Using the unnamed code with HSE06, we calculated the formation energy, Young's modulus and elastic constant C13 of 8 crystals of four elements. The table summarises these values.

```
crystal     structure  formation energy (eV/atom)  Young's modulus (GPa)  C13 (GPa)
Ca6SiGeO2      P4/mmm                     -1.5527                  128.4      27.05
ZnAl2SiAs4      I-42m                     -0.4532                  113.8      55.43
HfMoSi2C4        P3m1                      0.1056                  101.0     131.14
Ba6SiGeO2      P4/mmm                     -1.2962                   69.7      21.83
InNiAuSn         P3m1                     -0.2244                   88.0      76.56
ZnGa2SiAs4      I-42m                     -0.3745                  117.1      52.29
GaIn3Sb2P2        R3m                     -0.2540                   78.8      30.11
VMoSi2C4         P3m1                      0.0615                  198.4     146.54
```

For the formation energy, the two extremes are HfMoSi2C4, at 0.1056 eV/atom, and Ca6SiGeO2, at -1.5527 eV/atom. There is a general tendency for the elastic constant C13 to be higher in crystals whose formation energy is higher. Not every pair follows this. Although GaIn3Sb2P2 has a higher formation energy than ZnAl2SiAs4 (-0.2540 eV/atom against -0.4532 eV/atom), its elastic constant C13 is lower (30.11 GPa against 55.43 GPa).